Calculated values of the minimum direct gaps for 8 crystals with the half-Heusler structure are summarized below. The calculations used LAK as implemented in VASP. The crystal structures had been relaxed with r2SCAN before these calculations. The column for the mean atomic mass is derived from the formula rather than from the calculations.

```
crystal,mean atomic mass (u),minimum direct gap (eV)
LiInGe,64.80,0.319
ScNiSb,75.14,1.372
TiCoSb,76.19,2.018
TiCoBi,105.26,1.855
HfNiSn,118.63,1.582
TaFeSb,119.52,1.852
ScAuSn,120.21,1.591
YPtSb,135.25,0.568
```

Sorting the crystals by minimum direct gap does not bring any clear order into their mean atomic masses. Among these crystals, TiCoSb has the largest minimum direct gap, 2.018 eV, and LiInGe the smallest, 0.319 eV.